**Sheets that contain gallium: electron affinity, ionisation energy and band gap**

Using r2SCAN as implemented in GPAW 26.7.0, we obtain the electron affinity, ionisation energy and band gap of 6 sheets that contain gallium, shown in the table. Before these calculations, the crystal structures are relaxed with PBE+D3(BJ).

```
crystal                           form  electron affinity (eV)  ionisation energy (eV)  band gap (eV)
Ga2SeS                        2 layers                   3.685                     5.9          2.180
GaSe           turned 180°, Se over Se                   3.701                     5.9          2.169
AlGaCl6                   single layer                   3.860                     8.3          4.453
GaTe     turned 180°, Te over a hollow                   3.870                     5.0          1.160
GaS                           4 layers                   3.940                     6.0          2.017
GaCuBr4                       3 layers                   4.910                     5.3          0.427
```

In most cases, the crystal with the larger band gap also has the higher ionisation energy. The tendency does not hold for Ga2SeS and GaS. With a band gap of 2.180 eV, Ga2SeS exceeds GaS (2.017 eV) in this respect, but its ionisation energy of 5.9 eV is lower than that of GaS, which is 6.0 eV. Of all crystals listed, AlGaCl6 shows the highest ionisation energy, at 8.3 eV, while GaTe shows the lowest, at 5.0 eV.